**Crystals of space group I-4 that contain tellurium, calculated Debye temperature, lattice parameter a, longitudinal speed of sound and bulk modulus**

Calculations with r2SCAN in VASP gave Debye temperature, lattice parameter a, longitudinal speed of sound and bulk modulus for 8 crystals of space group I-4 that contain tellurium, as tabulated below.

| crystal | elastic Debye temperature (K) | a (Å) | longitudinal speed of sound (km/s) | bulk modulus (GPa) |
|---|---|---|---|---|
| In2CdTe4 | 159 | 6.361 | 2.8 | 25.4 |
| GaInHgTe4 | 162 | 6.138 | 2.8 | 29.3 |
| AlCdAgHgTe4 | 168 | 6.465 | 3.3 | 43.4 |
| GaInAg2Te4 | 175 | 6.434 | 3.4 | 44.1 |
| AlGaAg2Te4 | 191 | 6.364 | 3.6 | 46.9 |
| BeTeO4 | 293 | 4.912 | 3.6 | 23.7 |
| Cd4TeSeS2 | 190 | 6.119 | 3.8 | 52.9 |
| Al2CuAgTe4 | 222 | 6.186 | 3.9 | 52.0 |

Longitudinal speed of sound generally follows Debye temperature: crystals whose Debye temperature is higher mostly have a higher longitudinal speed of sound. An exception: BeTeO4 has a Debye temperature of 293 K against 190 K for Cd4TeSeS2, so the higher value, but a longitudinal speed of sound of 3.6 km/s against 3.8 km/s, which is lower. Averaged over the 3 crystals that contain indium, Debye temperature is 165 K. Over the other crystals it is 213 K. Debye temperature is highest for BeTeO4 (293 K) and lowest for In2CdTe4 (159 K).